## Crystals with the cubic perovskite structure and their transverse speed of sound, elastic constant C11, maximum zone-centre phonon frequency without LO shift and lattice parameter a

The following table gives the transverse speed of sound, elastic constant C11, maximum zone-centre phonon frequency without LO shift and lattice parameter a of 6 crystals with the cubic perovskite structure, as calculated with MACE-MPA-0 in MACE 0.3.16.

| crystal | transverse speed of sound (km/s) | C11 (GPa) | max. phonon at Γ, no LO shift (cm⁻¹) | a (Å) |
|---|---|---|---|---|
| SrTaO3 | 3.0 | 348.5 | 558.57 | 4.06 |
| LaAlO3 | 4.4 | 334.1 | 622.64 | 3.81 |
| CaTiO3 | 5.1 | 332.5 | 561.80 | 3.89 |
| YBO3 | 5.1 | 322.9 | 606.33 | 3.50 |
| NiHgF3 | 2.2 | 159.9 | 402.47 | 4.07 |
| CsSnBr3 | 1.5 | 41.6 | 57.31 | 5.88 |

The maximum zone-centre phonon frequency without LO shift was highest for LaAlO3, at 622.64 cm⁻¹, and lowest for CsSnBr3, at 57.31 cm⁻¹. Crystals with a higher maximum zone-centre phonon frequency without LO shift generally had a smaller lattice parameter a. An exception to this tendency was LaAlO3: its maximum zone-centre phonon frequency without LO shift was higher than that of YBO3 (622.64 cm⁻¹ against 606.33 cm⁻¹), yet its lattice parameter a was larger (3.81 Å against 3.50 Å).